The table below lists the mean nearest-neighbour distance, Young's modulus and density of 12 crystals of space group Ama2, all calculated with PET-OMAD-S in UPET.

```
crystal,mean nearest-neighbour distance (Å),Young's modulus (GPa),density (g/cm³)
TaNbC2,2.252,310.5,10.92
Ta2PtW,2.608,241.9,18.74
NbV2As,2.471,231.9,7.92
Cu2AuSn,2.611,76.4,11.74
ZnSnAs2,2.483,73.0,5.54
Cd2SiSnAs4,2.448,62.4,5.37
Zn2SnPbSb2As2,2.549,52.6,6.20
CdCu2SnTeSe3,2.466,49.9,5.92
Al2CdTe2Se2,2.508,42.6,4.81
CdCu2SnSe4,2.429,41.4,5.82
ZnCuAgSnTe4,2.602,38.9,6.06
Li2HgSiSe4,2.376,32.6,4.86
```

A quick scan shows that the Young's modulus ranges from 32.6 GPa for Li2HgSiSe4 up to 310.5 GPa for TaNbC2. One trend stands out: when the density is higher, the Young's modulus is in most cases higher too.

Not every pair follows it. Compare ZnCuAgSnTe4 and Cd2SiSnAs4: the density of ZnCuAgSnTe4 is 6.06 g/cm³, that of Cd2SiSnAs4 is 5.37 g/cm³, but for the Young's modulus we find 38.9 GPa for ZnCuAgSnTe4 and 62.4 GPa for Cd2SiSnAs4, so the Young's modulus of ZnCuAgSnTe4 is lower. The 7 crystals that contain tin have a mean Young's modulus of 56.4 GPa. For the others, the mean is 171.9 GPa.